Results for crystals of space group R-3m that contain boron: calculated density and volume per atom

Listed below are the density and volume per atom of 16 crystals of space group R-3m that contain boron, as obtained from calculations at the PBE level with VASP. The column for mean atomic mass is derived from the chemical formulae rather than from the calculations.

| crystal | density (g/cm³) | volume per atom (Å³) | mean atomic mass (u) |
|---|---|---|---|
| Ca2B | 1.71 | 29.4 | 30.32 |
| K2Ru2B | 4.06 | 23.8 | 58.23 |
| B6Se | 2.75 | 12.4 | 20.55 |
| B2Te3 | 6.24 | 21.5 | 80.88 |
| Sc2BP3 | 3.66 | 14.6 | 32.27 |
| B5As2 | 3.79 | 12.8 | 29.13 |
| ScB2P3 | 3.00 | 14.7 | 26.58 |
| YB | 4.41 | 18.8 | 49.86 |
| B2O | 3.13 | 6.7 | 12.54 |
| InB2 | 5.30 | 14.2 | 45.48 |
| B3As5 | 4.98 | 17.0 | 50.88 |
| HfB3N | 7.79 | 9.6 | 44.99 |
| B2Bi3 | 9.69 | 22.2 | 129.71 |
| AlB2P3 | 2.69 | 14.6 | 23.59 |
| CaB6 | 1.74 | 14.3 | 14.99 |
| MgB2 | 2.29 | 11.1 | 15.31 |

On the whole, a higher mean atomic mass is accompanied by a larger volume per atom. B3As5 and Ca2B go against this tendency. B3As5 has the higher mean atomic mass of the two (50.88 u against 30.32 u). Yet its volume per atom is smaller: 17.0 Å³ against 29.4 Å³.